### Calculated volume per atom, band gap and formation energy for crystals that contain yttrium

The volume per atom, band gap and formation energy given below were computed for 9 crystals that contain yttrium at the PBEsol level, with the unnamed plane-wave code used for all runs. With PBEsol, calculated band gaps tend to come out smaller than the measured values.

\begin{tabular}{lrrrr}
\hline
crystal & structure & volume per atom (Å³) & band gap (eV) & formation energy (eV/atom) \\
\hline
YInCdO4 & R3m & 14.98 & 1.01 & -2.03 \\
YAl2N3 & P2\_1/m & 10.61 & 1.43 & -1.32 \\
Y4InAgHg2 & R-3m & 24.52 & 0.00 & -0.53 \\
LiY3Mg3Ag2 & Amm2 & 23.33 & 0.00 & -0.08 \\
LuY2ScO6 & Cm & 13.86 & 3.90 & -3.52 \\
Y2TaNbO8 & P1 & 11.73 & 2.75 & -3.22 \\
YCd2Si2 & P-3m1 & 21.63 & 0.00 & -0.22 \\
YSc2Ga2N5 & R-3m & 11.05 & 0.89 & -1.19 \\
Y4Zn2CuIr & R-3m & 20.66 & 0.00 & -0.45 \\
\hline
\end{tabular}

- Where a crystal has a larger band gap than another, its formation energy is in most cases lower.
- An exception is found for YAl2N3 and YInCdO4: YAl2N3 has the larger band gap of the two (1.43 eV against 1.01 eV), yet its formation energy is higher (−1.32 eV/atom against −2.03 eV/atom).
- A mean band gap of 2.55 eV is obtained for the 3 crystals that contain oxygen, compared with 0.39 eV for the others.